We calculated the Poisson's ratio and Young's modulus of 10 crystals of space group Fm-3m. The method was PET-OMat-S, and the program was UPET. The results fill the table below.

```
crystal,Poisson's ratio,Young's modulus (GPa)
Nd2AlFeO6,0.261,290
NbMo3,0.323,244
Fe3Ge,0.316,179
MnCo6O8,0.315,161
InPd6Sn,0.354,124
InW3,0.422,105
FeAu7,0.451,40
Cs2SiF6,0.338,16
Na3In,0.348,12
Sr2CrFeSe6,0.460,11
```

There is a clear trend. A higher Young's modulus tends to come with a lower Poisson's ratio. A few crystals may break it. The tendency does not hold for NbMo3 and MnCo6O8. With 244 GPa against 161 GPa, NbMo3 has the higher Young's modulus, but with 0.323 against 0.315, its Poisson's ratio is higher. The same happens with InPd6Sn and Cs2SiF6. Of the two, InPd6Sn has the higher Young's modulus (124 GPa against 16 GPa). Its Poisson's ratio, though, is higher: 0.354 against 0.338. At the top for Poisson's ratio stands Sr2CrFeSe6, with 0.460. At the bottom stands Nd2AlFeO6, with 0.261.